## Data on crystals with the zinc-blende structure: minimum direct gap, longitudinal speed of sound and lattice parameter a

Calculations with PBEsol in VASP provided the minimum direct gap, longitudinal speed of sound and lattice parameter a for the 10 crystals with the zinc-blende structure in the following table.

```
crystal  minimum direct gap (eV)  longitudinal speed of sound (km/s)  a (Å)
TiC                        0.353                                7.52   4.69
CdSe                       0.475                                3.59   6.09
CuCl                       0.550                                4.19   5.30
ZnO                        0.579                                5.88   4.56
AgBr                       0.886                                2.78   6.14
CdS                        1.008                                4.20   5.83
ZnSe                       1.233                                4.41   5.64
YP                         1.513                                4.52   6.22
ZnS                        2.087                                5.44   5.36
ScN                        2.349                                7.78   4.85
```

Crystals with a larger lattice parameter a mostly have a lower longitudinal speed of sound. One case against the tendency: YP, with a larger lattice parameter a than CuCl (6.22 Å against 5.30 Å), has a longitudinal speed of sound of 4.52 km/s, which is higher than the 4.19 km/s of CuCl. An exception of the same kind is ScN compared with ZnO. Here ScN has the larger lattice parameter a (4.85 Å against 4.56 Å for ZnO), and its longitudinal speed of sound is nevertheless higher (7.78 km/s against 5.88 km/s). At 7.78 km/s, the longitudinal speed of sound of ScN is the highest in the table, while AgBr has the lowest, 2.78 km/s. Replacing one element by the next heavier member of its group lowers the longitudinal speed of sound each time: ZnO 5.88 km/s, ZnS 5.44 km/s, ZnSe 4.41 km/s.